Volume per atom and band gap of crystals that contain strontium

The table below lists the volume per atom and band gap of 8 crystals that contain strontium, calculated with r2SCAN in the unnamed code.

```
crystal   structure  volume per atom (Å³)  band gap (eV)
SrSb2O6       P-31m                  14.5            3.7
SrMnSeO6       P312                  12.5            1.7
SrBe3O4       P-62c                  10.2            4.7
SrWO4        I4_1/a                  14.7            5.0
SrHfO3          R-3                  14.8            5.2
Sr2VO4       I4/mmm                  13.1            0.0
SrWS4        I4_1/a                  26.5            1.4
SrCu2Sb2      P-3m1                  24.7            0.0
```

The band gap and the volume per atom vary largely independently of each other across the table. Looking at the volume per atom, SrBe3O4 is at the low end of the table with 10.2 Å³ and SrWS4 at the high end with 26.5 Å³.